Computed density and minimum direct gap for crystals that contain carbon

The table lists density and minimum direct gap for 6 crystals that contain carbon, all computed with revPBE in VASP 6.6.1.

\begin{tabular}{lrrr}
\hline
crystal & structure & density (g/cm³) & minimum direct gap (eV) \\
\hline
SiC & wurtzite & 3.142 & 3.948 \\
SiC & P6\_3mc & 3.143 & 3.340 \\
VAlC2 & R3m & 3.494 & 1.433 \\
Si3SnC4 & Amm2 & 4.333 & 1.340 \\
SnC & P6\_3mc & 6.506 & 0.628 \\
VTlC2 & R3m & 7.674 & 0.634 \\
\hline
\end{tabular}

Where the density is higher, the minimum direct gap is mostly smaller. VTlC2 and SnC go against this: VTlC2 has the higher density (7.674 g/cm³ vs 6.506 g/cm³), yet its minimum direct gap is larger (0.634 eV vs 0.628 eV). The density averages 3.539 g/cm³ over the 3 crystals that contain silicon and 5.891 g/cm³ over the rest. The density ranges from 3.142 g/cm³ for SiC (wurtzite) to 7.674 g/cm³ for VTlC2.